Fermi velocity and density of states near the Fermi level of elemental crystals

We calculated the Fermi velocity and density of states near the Fermi level of 6 elemental crystals with PW91+SOC, running the calculations in Elk 10.4.9. The table gathers the results. The structures used here were relaxed beforehand with PBEsol, another method.

| crystal | structure | mean Fermi velocity (×10⁵ m/s) | DOS within 0.2 eV of the Fermi level (states/eV per atom) |
|---|---|---|---|
| Sr | bcc | 2.85 | 1.120 |
| Hf | bcc | 3.87 | 1.798 |
| Ba | bcc | 3.89 | 1.239 |
| Mo | bcc | 7.95 | 0.625 |
| Cu | fcc | 10.98 | 0.302 |
| Sb | fcc | 13.87 | 0.678 |

- Of all the crystals listed, Sb has the highest Fermi velocity and Sr the lowest Fermi velocity, with 13.87 ×10⁵ m/s and 2.85 ×10⁵ m/s.
- There is a tendency here, though not a strict law. A higher density of states near the Fermi level generally goes with a lower Fermi velocity.
- Hf and Sr run against this tendency. Hf has the higher density of states near the Fermi level of the two (1.798 states/eV per atom and 1.120 states/eV per atom), while its Fermi velocity is higher (3.87 ×10⁵ m/s and 2.85 ×10⁵ m/s).